We calculated the minimum direct gaps of 8 crystals of two elements with HSE06@PBE. The calculations were run in GPAW, and the results are collected in the table below. All structures were first relaxed with PBE. Only then were the listed properties calculated, with a different method. The mean atomic mass needs no calculation of this kind, since it is fixed by the formula of each crystal.

```json
[
  {"crystal": "SiO2", "structure": "Pna2_1", "minimum direct gap (eV)": 7.5, "mean atomic mass (u)": 20.03},
  {"crystal": "TlI", "structure": "rock salt", "minimum direct gap (eV)": 2.7, "mean atomic mass (u)": 165.64},
  {"crystal": "GeO2", "structure": "C2/c", "minimum direct gap (eV)": 5.2, "mean atomic mass (u)": 34.88},
  {"crystal": "SnSe2", "structure": "Fd-3m", "minimum direct gap (eV)": 1.1, "mean atomic mass (u)": 92.22},
  {"crystal": "MgO", "structure": "rock salt", "minimum direct gap (eV)": 6.2, "mean atomic mass (u)": 20.15},
  {"crystal": "Si5Ge", "structure": "Imm2", "minimum direct gap (eV)": 1.7, "mean atomic mass (u)": 35.51},
  {"crystal": "WN2", "structure": "Fd-3m", "minimum direct gap (eV)": 1.6, "mean atomic mass (u)": 70.62},
  {"crystal": "WS3", "structure": "P4/ncc", "minimum direct gap (eV)": 1.3, "mean atomic mass (u)": 70.00}
]
```

Of the crystals listed, SiO2 has the largest minimum direct gap, at 7.5 eV, and SnSe2 has the smallest minimum direct gap, at 1.1 eV. Broadly, the minimum direct gap moves against the mean atomic mass: a higher mean atomic mass mostly goes with a smaller minimum direct gap. TlI and WS3 show an exception. The mean atomic mass is higher for TlI (165.64 u, against 70.00 u for WS3), yet the minimum direct gap of TlI is larger: 2.7 eV against 1.3 eV. A similar mean atomic mass does not guarantee a similar minimum direct gap. For GeO2 and Si5Ge the mean atomic mass is 34.88 u and 35.51 u, while the minimum direct gap is 5.2 eV and 1.7 eV. A mean minimum direct gap of 6.3 eV is found for the 3 crystals that contain oxygen, against 1.7 eV for all other crystals in the table.